Computed density of states near the Fermi level and work function for films with (100) faces

The table lists the density of states near the Fermi level and work function of 12 films with (100) faces, calculated with r2SCAN in VASP 6.6.1. Structural relaxation had been done separately, with PBEsol.

| crystal | crystal structure | film | DOS within 0.2 eV of the Fermi level (states/eV per atom) | work function (eV) |
|---|---|---|---|---|
| Hf6CN5(100) | C2/m | 13.5 Å | 0.259 | 1.989 |
| Al5Ni2(100) | C2/m | 8.9 Å | 0.332 | 4.063 |
| W2SO3(100) | – | 10 Å, S at the surface | 0.368 | 4.756 |
| Ti2Mo2CN3(100) | Imm2 | 7.2 Å | 0.470 | 3.674 |
| Mn2Ga5(100) | P4/mbm | 8.7 Å | 0.474 | 4.214 |
| NbWMoSi6(100) | Fmm2 | 4.6 Å | 0.600 | 4.191 |
| BaAl4(100) | I4/mmm | 6.8 Å | 0.603 | 3.651 |
| Al2CoNi(100) | Pmma | 4.0 Å | 0.711 | 4.754 |
| YCo2Ge2(100) | I4/mmm | 5.9 Å | 0.796 | 4.154 |
| VRh2Sn(100) | I4/mmm | 6.0 Å | 0.853 | 4.394 |
| Zr4CuAg(100) | C2/m | 22.7 Å | 0.884 | 3.800 |
| Hf4CdPt(100) | C2/m | 16.9 Å | 0.974 | 4.200 |

In this set, the work function did not follow the density of states near the Fermi level in any recognisable pattern. The work function ranged from 1.989 eV for Hf6CN5(100) to 4.756 eV for W2SO3(100).